Films with (11-20) faces: electron affinity and band gap

Each row is one of 6 films with (11-20) faces, with its calculated electron affinity and band gap. The method was rev-vdW-DF2, and the program was CP2K. Before these calculations, each structure was relaxed with r2SCAN.

| crystal | crystal structure | film | electron affinity (eV) | band gap (eV) |
|---|---|---|---|---|
| AlBN2(11-20) | R3m | 5.7 Å | 2.843 | 2.7 |
| Sc3AlN4(11-20) | R-3m | 6.2 Å | 2.792 | 1.1 |
| In5As4P(11-20) | R3m | 8.6 Å | 4.213 | 0.9 |
| Ge3Sn2Te4Se(11-20) | R3m | 8.5 Å | 4.176 | 0.7 |
| Si3Ge2C(11-20) | P3m1 | 3.6 Å | 4.385 | 0.6 |
| Ga2In2AsN3(11-20) | R3m | 7.1 Å | 4.771 | 0.3 |

At the top for band gap stands AlBN2(11-20), with 2.7 eV. At the bottom stands Ga2In2AsN3(11-20), with 0.3 eV. Where the band gap is larger, the electron affinity is mostly smaller. Compare AlBN2(11-20) with Sc3AlN4(11-20). The band gap is 2.7 eV for AlBN2(11-20) and 1.1 eV for Sc3AlN4(11-20). The electron affinity is 2.843 eV and 2.792 eV. So AlBN2(11-20) has the larger band gap and yet the larger electron affinity.